All 8 crystals that contain nitrogen in the table were run with PBE in CP2K, and the columns give minimum direct gap, volume per atom, formation energy and density.

```
crystal           minimum direct gap (eV)  volume per atom (Å³)  formation energy (eV/atom)  density (g/cm³)
AlIn5N6 (R3)                         0.18                 15.20                     -0.1451             6.24
Sc2GaInN4 (R-3m)                     2.27                 11.51                     -0.8788             5.96
Sc3In2N5 (Immm)                      1.13                 12.20                     -1.0344             5.91
ScGaN2 (C2)                          1.80                 10.75                     -0.9585             5.51
Sc2AlInN4 (R-3m)                     2.12                 11.17                     -1.1405             5.35
NaTiCuN2 (P-4m2)                     1.40                 14.26                     -0.6050             3.78
AlB5N6 (R3)                          5.75                  6.69                     -1.0959             3.42
ScAl2BN4 (P-42m)                     2.70                 10.25                     -1.0849             3.36
```

By and large, the volume per atom is larger for crystals whose density is higher. Not every crystal follows the trend. For Sc2GaInN4 the density is 5.96 g/cm³, higher than the 3.78 g/cm³ of NaTiCuN2, and still its volume per atom (11.51 Å³) is smaller than that of NaTiCuN2 (14.26 Å³). Recall that density is just mean atomic mass over volume per atom. In u and Å³, the factor 1.6605 turns this into g/cm³. The 4 crystals that contain indium have a mean density of 5.87 g/cm³, the others one of 4.02 g/cm³.